For 10 crystals that contain hafnium I give here the density and volume per atom. The values come from my own calculations with PBE, run in VASP. I did not calculate the mean atomic mass: it follows from the formula alone.

```
crystal,structure,density (g/cm³),volume per atom (Å³),mean atomic mass (u)
Hf3OF3,Pm-3m,10.19,14.17,86.9
Hf2C,P4/mmm,9.73,21.00,123.0
MgHf2,P6/mmm,9.62,21.93,127.1
HfRu5,F-43m,12.21,15.50,114.0
BaHf3O2,P6mm,10.94,17.83,117.5
LaHfO,P3m1,8.58,21.50,111.1
HfNbSe4,F-43m,8.09,20.08,97.9
LaHfF5,P4/mmm,7.60,12.87,58.9
Hf3C4,P1,9.71,14.25,83.4
Sr2Hf,P6_3/mmc,5.38,36.36,117.9
```

On the whole, the mean atomic mass is higher where the volume per atom is larger. The mean atomic mass of LaHfO is lower than that of BaHf3O2 (111.1 u against 117.5 u), even though LaHfO has the larger volume per atom (21.50 Å³ against 17.83 Å³). The largest volume per atom in the table belongs to Sr2Hf (36.36 Å³), the smallest to LaHfF5 (12.87 Å³).